SevenNet-l3i5+D3(BJ) calculations in SevenNet 0.13.0 gave the maximum shift of a host atom, defect formation energy and outward shift of the neighbours listed here for 10 sulfur vacancies.

| crystal | crystal structure | defect | max. shift of a host atom (Å) | defect formation energy (eV) | mean outward shift of neighbours (Å) |
|---|---|---|---|---|---|
| ZrHfS4 | P-3m1 | S vacancy (next to 3 Hf), +1.5% biaxial strain in the (0001) plane, cell of 23 atoms | 0.178 | 3.8 | 0.18 |
| WMo3S8 | Pmm2 | S vacancy (site 1 of 4), cell of 23 atoms | 0.058 | 3.2 | 0.05 |
| WMoTeS3 | P3m1 | S vacancy (site 2 of 3), cell of 23 atoms | 0.112 | 3.2 | 0.08 |
| TiSnS4 | P-3m1 | S vacancy (next to 3 Ti), −1.2% biaxial strain in the (0001) plane, cell of 23 atoms | 0.223 | 2.4 | 0.22 |
| Hf2TiS6 | P-3m1 | S vacancy (site 2 of 3), cell of 35 atoms | 0.254 | 2.4 | 0.25 |
| CeSO | P3m1 | S vacancy (site 3 of 3), cell of 35 atoms | 0.140 | 2.4 | 0.09 |
| LiScS2 | P3m1 | S vacancy (site 1 of 6), cell of 35 atoms | 0.693 | 2.2 | 0.49 |
| SnS2 | P6_3mc | S vacancy (site 2 of 2), cell of 23 atoms | 0.580 | 1.7 | −0.03 |
| Sn2SeS3 | P3m1 | S vacancy (site 1 of 3), cell of 23 atoms | 0.660 | 1.7 | −0.01 |
| ZrHfSn2S8 | P3m1 | S vacancy (site 2 of 8), cell of 35 atoms | 0.676 | 1.6 | 0.02 |

On the whole, the maximum shift of a host atom is smaller where the defect formation energy is higher. The S vacancy in ZrHfS4 goes against this: its defect formation energy is higher than that of the S vacancy in WMo3S8 (3.8 eV against 3.2 eV), yet its maximum shift of a host atom is larger (0.178 Å against 0.058 Å). The maximum shift of a host atom ranges from 0.058 Å for the S vacancy in WMo3S8 to 0.693 Å for the S vacancy in LiScS2.